Band gap, ionisation energy and electron affinity of films that contain selenium

The table lists the band gap, ionisation energy and electron affinity of 9 films that contain selenium, calculated with r2SCAN in the unnamed code. Before these calculations, the structures had been relaxed with PBEsol.

```
crystal          crystal structure    film  band gap (eV)  ionisation energy (eV)  electron affinity (eV)
Pb4TeSe2S(110)                P4mm   6.1 Å            1.4                   4.411                     3.1
GeSe2(110)                    Pa-3   9.6 Å            0.7                   4.683                     4.0
Sn3Te2Se(10-10)              P-3m1   7.6 Å            0.6                   4.980                     4.4
PbSe(110)                rock salt   4.4 Å            1.9                   4.990                     3.1
GaCuSe2(110)                 I-42d  13.8 Å            1.2                   5.236                     4.0
PdSeS(010)                  Pca2_1   5.7 Å            1.0                   5.456                     4.5
Bi2Se3(010)                   Pnma   8.2 Å            1.5                   5.707                     4.2
CdSe(10-10)               wurtzite   7.4 Å            1.8                   5.921                     4.2
TaInSe2S2(001)              P2_1/c  12.7 Å            0.4                   6.053                     5.7
```

Crystals with a larger electron affinity mostly had a higher ionisation energy as well. Against this tendency, the ionisation energy of GeSe2(110) (4.683 eV) was lower than that of PbSe(110) (4.990 eV), even though its electron affinity was larger (4.0 eV against 3.1 eV). A further case was recorded for Sn3Te2Se(10-10) and GaCuSe2(110): although the electron affinity of Sn3Te2Se(10-10) (4.4 eV) was larger than that of GaCuSe2(110) (4.0 eV), the ionisation energy of Sn3Te2Se(10-10) (4.980 eV) was lower than that of GaCuSe2(110) (5.236 eV).